This table holds calculated lattice parameter a and density for 8 crystals of space group F-43m that contain platinum. The calculations used SevenNet-l3i5 and were run in SevenNet. Unlike the other columns, the mean atomic mass follows directly from the formula.

```
crystal   a (Å)  density (g/cm³)  mean atomic mass (u)
GdCdHgPt  7.080           12.454                 166.3
YZrPt4    7.622           14.410                 160.1
LaCdCuPt  6.966           10.022                 127.5
CuAgPtSn  6.447           12.026                 121.3
GaNiCuPt  5.964           12.121                  96.8
LiMgPtSn  6.499            8.350                  86.3
Li2PtSb   6.361            8.537                  82.7
Li2GaPt   6.067            8.287                  69.7
```

Crystals with a higher mean atomic mass mostly have a larger lattice parameter a as well. The tendency does not hold for GaNiCuPt and Li2PtSb. Here GaNiCuPt has the higher mean atomic mass, 96.8 u against 82.7 u, but a smaller lattice parameter a, 5.964 Å against 6.361 Å.